Using PBE as implemented in ABINIT, we obtain the gap between filled and empty levels and defect formation energy of 6 point defects in crystals that contain antimony, shown in the table.

<table>
<tr><th>crystal</th><th>crystal structure</th><th>defect</th><th>gap between filled and empty levels (eV)</th><th>defect formation energy (eV)</th></tr>
<tr><td>ScAlSb2</td><td>R3m</td><td>Sc-on-Al antisite, cell of 28 atoms</td><td>0.98</td><td>−0.62</td></tr>
<tr><td>NbSbO5</td><td>Cc</td><td>O vacancy (next to 2 Sb), cell of 27 atoms</td><td>1.58</td><td>1.88</td></tr>
<tr><td>Ga2In3Sb2P3</td><td>R3m</td><td>In-on-Ga antisite (site 1 of 2), cell of 30 atoms</td><td>0.07</td><td>0.00</td></tr>
<tr><td>Ga4Sb3As</td><td>Amm2</td><td>As vacancy, cell of 31 atoms</td><td>0.00</td><td>2.75</td></tr>
<tr><td>B3SbP2</td><td>P3m1</td><td>Sb interstitial, cell of 25 atoms</td><td>0.00</td><td>7.44</td></tr>
<tr><td>ScPtSb</td><td>half-Heusler</td><td>Pt-on-Sc antisite, cell of 24 atoms</td><td>0.00</td><td>4.27</td></tr>
</table>

Crystals with a higher defect formation energy tend to have a smaller gap between filled and empty levels, although the trend is not strict. The tendency does not hold for the O vacancy in NbSbO5 and the Sc-on-Al antisite in ScAlSb2. With a defect formation energy of 1.88 eV, the O vacancy in NbSbO5 exceeds the Sc-on-Al antisite in ScAlSb2 (−0.62 eV) in this respect, but its gap between filled and empty levels of 1.58 eV is larger than that of the Sc-on-Al antisite in ScAlSb2, which is 0.98 eV. The highest defect formation energy belongs to the Sb interstitial in B3SbP2, with 7.44 eV. At the other end, the defect formation energy of the Sc-on-Al antisite in ScAlSb2 is lowest, with −0.62 eV.

All defects are neutral, and their energies refer to atoms exchanged with the pure elements.